### Lattice parameter a, maximum zone-centre phonon frequency without LO shift and elastic constant C11 for a set of crystals with the zinc-blende structure

Listed below are 16 crystals with the zinc-blende structure. For each, the lattice parameter a, maximum zone-centre phonon frequency without LO shift and elastic constant C11 were obtained by calculation with PET-OMat-S+D3(BJ) in UPET.

| crystal | a (Å) | max. phonon at Γ, no LO shift (cm⁻¹) | C11 (GPa) |
|---|---|---|---|
| CdTe | 6.53 | 139.41 | 44 |
| InN | 5.01 | 448.49 | 167 |
| InP | 5.89 | 296.24 | 89 |
| SnC | 5.04 | 558.13 | 207 |
| GaAs | 5.69 | 263.62 | 102 |
| InAs | 6.12 | 208.74 | 76 |
| ZnSe | 5.66 | 209.19 | 85 |
| TiC | 4.69 | 578.48 | 208 |
| InSb | 6.55 | 167.61 | 48 |
| AlN | 4.37 | 654.88 | 297 |
| HgTe | 6.55 | 112.69 | 53 |
| GaN | 4.52 | 528.94 | 261 |
| AlAs | 5.67 | 360.31 | 108 |
| AlSb | 6.15 | 317.35 | 79 |
| ZnS | 5.38 | 277.31 | 103 |
| ZrC | 5.05 | 531.92 | 175 |

The series AlAs 5.67 Å, GaAs 5.69 Å, InAs 6.12 Å differs in one element only, taken from successive periods of the same group. The lattice parameter a increases monotonically along it. Crystals with a larger lattice parameter a tend to have a lower elastic constant C11. The tendency does not hold for GaAs and ZnSe. With a lattice parameter a of 5.69 Å, GaAs exceeds ZnSe (5.66 Å), but the elastic constant C11 of GaAs, 102 GPa, is higher than that of ZnSe, 85 GPa. The mean lattice parameter a is 4.63 Å over the 3 crystals that contain nitrogen and 5.77 Å over the remaining ones.